### Calculated values of Poisson's ratio, transverse speed of sound and shear modulus for crystals that contain tellurium

The table lists 9 crystals that contain tellurium together with their Poisson's ratio, transverse speed of sound and shear modulus, calculated with WC in SIESTA. The mean atomic mass given in the table is not a result of the calculations but follows directly from the chemical formula.

| crystal | Poisson's ratio | transverse speed of sound (km/s) | shear modulus (GPa) | mean atomic mass (u) |
|---|---|---|---|---|
| Zn3PbTe4 (P-43m) | 0.47 | 0.64 | 2.4 | 114.2 |
| Cd3PbTe4 (P-43m) | 0.47 | 0.71 | 3.0 | 131.9 |
| Hg3PbTe4 (P-43m) | 0.42 | 1.04 | 8.0 | 164.9 |
| HgPb2Te3 (P-3m1) | 0.39 | 1.19 | 12.5 | 166.3 |
| Hg2TeSe (R3m) | 0.38 | 1.31 | 13.5 | 151.9 |
| Hg4Te3S (P-43m) | 0.37 | 1.42 | 16.2 | 152.2 |
| MgHgTe2 (P3m1) | 0.37 | 1.39 | 11.1 | 120.0 |
| ZnTe (rock salt) | 0.31 | 2.13 | 32.2 | 96.5 |
| SnPb3Te4 (Pm-3m) | 0.25 | 1.92 | 28.8 | 156.3 |

The highest transverse speed of sound in the table belongs to ZnTe, with 2.13 km/s, and the lowest to Zn3PbTe4, with 0.64 km/s. Crystals with a higher Poisson's ratio tend to have a lower transverse speed of sound.

An exception is ZnTe compared with SnPb3Te4. Although ZnTe has the higher Poisson's ratio, 0.31 against 0.25, its transverse speed of sound of 2.13 km/s is higher than the 1.92 km/s of SnPb3Te4. Along Zn3PbTe4 0.64 km/s, Cd3PbTe4 0.71 km/s, Hg3PbTe4 1.04 km/s, where only one element changes by descending one group of the periodic table, the transverse speed of sound increases at every step.